## Band gap, mean nearest-neighbour distance, lattice parameter c and density of crystals with the wurtzite structure

For 9 crystals with the wurtzite structure, we calculated the band gap, mean nearest-neighbour distance, lattice parameter c and density. The calculations used PBE+D3(BJ) and were carried out in VASP 6.6.1.

```
crystal  band gap (eV)  mean nearest-neighbour distance (Å)  c (Å)  density (g/cm³)
BiSe              0.00                               2.8845  9.731             7.95
HgS               0.00                               2.5638  6.845             7.43
CuI               1.31                               2.5809  6.950             5.94
GeC               2.38                               1.9768  5.306             5.88
ZnTe              1.31                               2.6354  7.074             5.68
ZrCl              0.00                               2.5878  8.925             5.23
ZnS               2.24                               2.3291  6.238             4.15
ScSe              0.00                               2.5942  7.732             3.95
BN                5.18                               1.5594  4.204             3.50
```

There is a clear tendency here. The mean nearest-neighbour distance is usually larger when the lattice parameter c is larger. ZrCl and ZnTe go against this tendency. ZrCl has the larger lattice parameter c, 8.925 Å against 7.074 Å. Yet its mean nearest-neighbour distance is smaller, 2.5878 Å against 2.6354 Å. BiSe has the largest lattice parameter c in the table. The smallest belongs to BN.